For 10 crystals that contain nitrogen, I calculated the maximum zone-centre phonon frequency without LO shift, longitudinal speed of sound and volume per atom with SevenNet-l3i5 in SevenNet 0.13.0. The results are in the table below.

```
crystal             max. phonon at Γ, no LO shift (cm⁻¹)  longitudinal speed of sound (km/s)  volume per atom (Å³)
LaTaN2F2 (Cmc2_1)                                  771.8                                 4.1                15.053
YInN2 (R-3m)                                       545.9                                 6.2                13.809
YSc2In2N5 (Imm2)                                   559.0                                 6.8                12.851
Ti3InN2 (P6_3/mmc)                                 568.0                                 6.8                12.803
HfTiRu2N2 (Pm)                                     517.8                                 5.6                12.338
TaNb2CN2 (P-6m2)                                   659.4                                 7.3                11.277
HfMoN2 (C2/m)                                      539.0                                 5.0                11.159
ZnSiN2 (P3m1)                                     1015.7                                 7.8                10.785
Ti4NbN5 (C2/m)                                     581.4                                 9.0                 9.868
AlBN2 (R3m)                                        965.0                                10.9                 8.382
```

The volume per atom and the longitudinal speed of sound tend to move in opposite directions: crystals with a larger volume per atom mostly show a lower longitudinal speed of sound. For YSc2In2N5 and HfMoN2 the tendency is reversed. The volume per atom is 12.851 Å³ for YSc2In2N5 and 11.159 Å³ for HfMoN2, while the longitudinal speed of sound is 6.8 km/s and 5.0 km/s, so that the longitudinal speed of sound of YSc2In2N5 is higher despite its larger volume per atom. The highest longitudinal speed of sound belongs to AlBN2 (10.9 km/s), and the lowest longitudinal speed of sound to LaTaN2F2 (4.1 km/s).